The formation energy, density and volume per atom of 11 crystals that contain indium follow. They were calculated with GPAW, using r2SCAN.

| crystal | structure | formation energy (eV/atom) | density (g/cm³) | volume per atom (Å³) |
|---|---|---|---|---|
| InPd | CsCl type | −0.5720 | 10.52 | 17.5 |
| InAgAu | half-Heusler | −0.1185 | 10.46 | 22.2 |
| Nb6InPb | Pm-3 | −0.0265 | 9.66 | 18.9 |
| ScTa2InO8 | Cm | −2.8956 | 7.05 | 12.8 |
| GaIn2 | P-62m | 0.0662 | 7.04 | 23.5 |
| YScIn2N4 | Cm | −0.9725 | 6.79 | 12.8 |
| AlIn3AsN3 | Pm | −0.3043 | 6.01 | 16.9 |
| YSc2InN4 | Cmmm | −1.5045 | 5.79 | 12.5 |
| Sr2In2O5 | Ima2 | −2.3509 | 5.72 | 15.6 |
| Al2GaIn5Te8 | C2 | −0.4059 | 5.59 | 31.9 |
| InBP2 | P-4m2 | −0.0295 | 4.36 | 17.9 |

The formation energy ranges from −2.8956 eV/atom for ScTa2InO8 to 0.0662 eV/atom for GaIn2. The formation energy and the volume per atom tend to rise together. A higher formation energy usually comes with a larger volume per atom. An exception: Nb6InPb has a higher formation energy than Al2GaIn5Te8 (−0.0265 eV/atom against −0.4059 eV/atom). Its volume per atom is smaller all the same (18.9 Å³ against 31.9 Å³). Of the crystals listed, 3 contain scandium. Mean formation energy: −1.7909 eV/atom. Mean for the remainder: −0.4677 eV/atom.